## Calculated Young's modulus and minimum optical phonon frequency of crystals that contain arsenic

We consider 8 crystals that contain arsenic. For each of them, Young's modulus and minimum optical phonon frequency were calculated with PET-MAD-S 1.6, using UPET 0.3.1.

| crystal | structure | Young's modulus (GPa) | min. optical phonon at Γ (cm⁻¹) |
|---|---|---|---|
| In3SbAsN | P3m1 | 57.29 | 24 |
| HgSiSbAs | I2_12_12_1 | 70.50 | 27 |
| In5As2P3 | Cm | 71.73 | 52 |
| In4As2PN | R3m | 74.09 | 35 |
| Ga5Sb4As | R3m | 79.30 | 36 |
| AlGa4InAs6 | P3m1 | 92.05 | 34 |
| HfMoAs4 | Cm | 162.10 | 97 |
| TaNbAs2 | Imm2 | 228.93 | 129 |

For TaNbAs2 the Young's modulus is 228.93 GPa, the highest value in the table. For In3SbAsN it is 57.29 GPa, the lowest value. The minimum optical phonon frequency and the Young's modulus go roughly hand in hand here. A higher minimum optical phonon frequency generally comes with a higher Young's modulus. In5As2P3 and AlGa4InAs6 run against this tendency. Although In5As2P3 has the higher minimum optical phonon frequency (52 cm⁻¹, compared with 34 cm⁻¹ for AlGa4InAs6), its Young's modulus of 71.73 GPa is lower than the 92.05 GPa of AlGa4InAs6.